### Calculated band gaps of crystals of space group Cm

The table collects the calculated band gaps of 9 crystals of space group Cm, obtained with HSE03 as implemented in VASP. Prior to these calculations, the structures were relaxed with PBE+D3(BJ). Unlike the other quantities, the mean atomic mass was not calculated but derived from the formula.

| crystal | band gap (eV) | mean atomic mass (u) |
|---|---|---|
| AlCuI3Br | 1.401 | 91.9 |
| Bi3SbTe6 | 0.347 | 151.4 |
| BiSb3Te3Se3 | 0.261 | 119.4 |
| GaInSe2 | 1.085 | 85.6 |
| MgSn5O6 | 1.162 | 59.5 |
| W3MoSe2S6 | 1.190 | 83.1 |
| Bi3SbTe5Se | 0.418 | 146.6 |
| WMoSe2S2 | 1.146 | 83.6 |
| InSb3Te3Se3 | 0.297 | 110.0 |

The band gap is largest for AlCuI3Br (1.401 eV) and smallest for BiSb3Te3Se3 (0.261 eV). Crystals with a higher mean atomic mass tend to have a smaller band gap.

The tendency does not hold for AlCuI3Br and MgSn5O6. With a mean atomic mass of 91.9 u, AlCuI3Br exceeds MgSn5O6 (59.5 u), but its band gap, 1.401 eV, is larger than that of MgSn5O6, 1.162 eV. The 4 crystals that contain tellurium have a mean band gap of 0.331 eV, compared with 1.197 eV for the remaining crystals.